Listed below are 9 films with (100) faces that contain chlorine with their mean nearest-neighbour distance, band gap and surface energy, all calculated with PBEsol in the unnamed code.

| crystal | crystal structure | film | mean nearest-neighbour distance (Å) | band gap (eV) | surface energy (J/m²) |
|---|---|---|---|---|---|
| Sr2FeClO3(100) | P4/nmm | 5.8 Å | 2.211 | 0.00 | 0.90 |
| SrBiClO2(100) | Cmcm | 8.5 Å | 2.382 | 1.63 | 0.97 |
| SmClO(100) | P4/nmm | 3.9 Å | 2.403 | 0.00 | 0.42 |
| Na3LiAgBr2Cl3(100) | Imm2 | 4.0 Å | 2.537 | 3.02 | 0.20 |
| PbClF(100) | P4/nmm | 10.2 Å | 2.589 | 3.44 | 0.35 |
| CsCuBrCl2(100) | Cmcm | 10.8 Å | 2.640 | 0.00 | 0.15 |
| SrCl2(100) | Pnnm | 13.2 Å | 2.828 | 5.04 | 0.26 |
| K2Na3Cl5(100) | I4/mmm | 6.3 Å | 2.828 | 4.09 | 0.28 |
| Cs3Rb3IBr2Cl3(100) | Cmm2 | 8.7 Å | 3.425 | 3.69 | 0.15 |

The 3 crystals that contain oxygen have a mean band gap of 0.54 eV, the others one of 3.21 eV. Sorting by mean nearest-neighbour distance shows a tendency: the larger the mean nearest-neighbour distance, the larger the band gap, with some departures. For CsCuBrCl2(100) (mean nearest-neighbour distance 2.640 Å, band gap 0.00 eV) and SrBiClO2(100) (mean nearest-neighbour distance 2.382 Å, band gap 1.63 eV), the tendency fails: the larger mean nearest-neighbour distance belongs to CsCuBrCl2(100), yet its band gap is smaller.